## Density, Young's modulus and formation energy across a set of crystals that contain tungsten

UPET 0.3.1 was used with PET-MAD-S 1.6 to calculate density, Young's modulus and formation energy. The calculations cover 19 crystals that contain tungsten. The table below gives the results. Unlike the other values, the mean atomic mass requires no calculation. The formula determines it.

```
crystal,structure,density (g/cm³),Young's modulus (GPa),formation energy (eV/atom),mean atomic mass (u)
WMo,R-3m,14.270,97.9,0.48,140
AlWC2,P3m1,7.776,123.8,0.18,59
Ti2W3,C2/m,13.396,187.4,-0.11,129
Ti2W5,Fmmm,15.006,191.8,-0.05,145
Ta2W2Mo,I4mm,16.489,204.8,-0.10,165
ZrHfW2Mo2,Imm2,12.617,212.3,-0.14,138
WSiC2,Pm,8.477,240.5,0.24,59
TiW4,Fmmm,16.231,243.7,-0.05,157
TiWMo2Ge8,Pm,8.799,248.2,-0.13,84
WMo3,P2/m,12.337,264.1,0.00,118
TaWMoN3,P3m1,13.450,276.1,-0.63,84
NbW6,Fmmm,17.486,281.8,-0.02,171
VWCN,R3m,11.178,310.0,-0.43,65
W10Si5Ge,Fmm2,14.808,325.3,-0.10,128
WSiGe,P4/nmm,11.087,358.4,-0.08,95
Hf3TaWC5,Imm2,13.717,394.6,-0.81,96
Ta2W2CN3,Fmm2,15.382,446.0,-0.74,98
HfWCN,Pmn2_1,14.330,485.6,-0.75,97
TiWCN,Pmm2,10.493,526.6,-0.76,64
```

The formation energy and the Young's modulus mostly move in opposite directions. Where the formation energy is higher, the Young's modulus is usually lower. The tendency does not hold for every pair. For WMo3, the formation energy is higher than for Ti2W3 (0.00 eV/atom and -0.11 eV/atom), but the Young's modulus is higher (264.1 GPa and 187.4 GPa).

Averaged over the 5 crystals that contain nitrogen, the Young's modulus is 408.9 GPa. Averaged over the others, it is 241.0 GPa. For TiWCN, the Young's modulus is 526.6 GPa. No other crystal in the table reaches this value. At the other end, WMo has the lowest Young's modulus, 97.9 GPa.

These calculations do not show whether all of the crystals can be made. Some of them exist only on paper.